Table of volume per atom and density for crystals that contain titanium

The volume per atom and density shown here were obtained from PET-OMAD-S calculations in UPET for 18 crystals that contain titanium. These calculations did not show whether all of these crystals can actually be made, and some of them exist only on paper.

| crystal | volume per atom (Å³) | density (g/cm³) |
|---|---|---|
| Ti3SiO8 (C2/m) | 9.66 | 4.291 |
| TiTa2NbN4 (P2/m) | 10.24 | 11.324 |
| HfTiTaN3 (P-3m1) | 10.40 | 11.961 |
| HfTiNbN3 (P3m1) | 10.42 | 9.599 |
| Hf2TiMoC4 (C2/m) | 11.04 | 10.319 |
| BaSrTi2O6 (R-3m) | 12.17 | 5.687 |
| Ti8CN3 (C222) | 12.53 | 4.827 |
| Ca2TiSnO6 (Pmm2) | 12.53 | 4.541 |
| TiAlCoCu (P4mm) | 12.62 | 6.492 |
| Sr2TiPbO6 (P4/mmm) | 13.42 | 6.513 |
| TiCoNi2Ge4 (Pm) | 13.92 | 7.676 |
| TiNb4Ru5 (P4/mmm) | 15.18 | 10.118 |
| ZrTi2NbSi4 (Pmmm) | 15.42 | 5.281 |
| Ti2TaAl2W3 (C2) | 15.64 | 11.708 |
| TiPtSiGe (Pmn2_1) | 15.72 | 9.074 |
| TiTaAl2 (P4/mmm) | 15.95 | 7.359 |
| HfTiGe2 (P2_1/m) | 16.80 | 9.185 |
| LiTi4CuS8 (F-43m) | 17.48 | 3.518 |

- I looked for a link between density and volume per atom but found none that was clear in these data.
- To obtain the density, the mean atomic mass (in u) was divided by the volume per atom (in Å³), and the quotient was multiplied by 1.6605 to express it in g/cm³.
- For Hf2TiMoC4 and TiNb4Ru5, the density was nearly equal, 10.319 g/cm³ against 10.118 g/cm³, yet the volume per atom differed clearly, 11.04 Å³ against 15.18 Å³.